The following table summarizes the net spin moments per atom of 6 crystals that contain cobalt, as calculated with VASP 6.6.1 at the PBE0 level. Prior to these calculations, all structures were relaxed at the PBEsol level. The mean atomic mass was obtained from the formula and not from the calculations.

| crystal | mean atomic mass (u) | net moment per atom (μB) |
|---|---|---|
| Li2CoCl4 (Cmmm) | 31 | 0.4 |
| Cs2LiCoF6 (R-3m) | 45 | 0.3 |
| Li7Mn4CoO12 (C2) | 22 | 0.6 |
| Cs2NaCoF6 (R-3m) | 46 | 0.2 |
| Cs4NaLiCo2F12 (R3m) | 45 | 0.4 |
| CoCu2SnS4 (Fmm2) | 54 | 0.0 |

In most cases, the net spin moment per atom is smaller where the mean atomic mass is higher. The smallest net spin moment per atom is obtained for CoCu2SnS4, with 0.0 μB, and the largest for Li7Mn4CoO12, with 0.6 μB.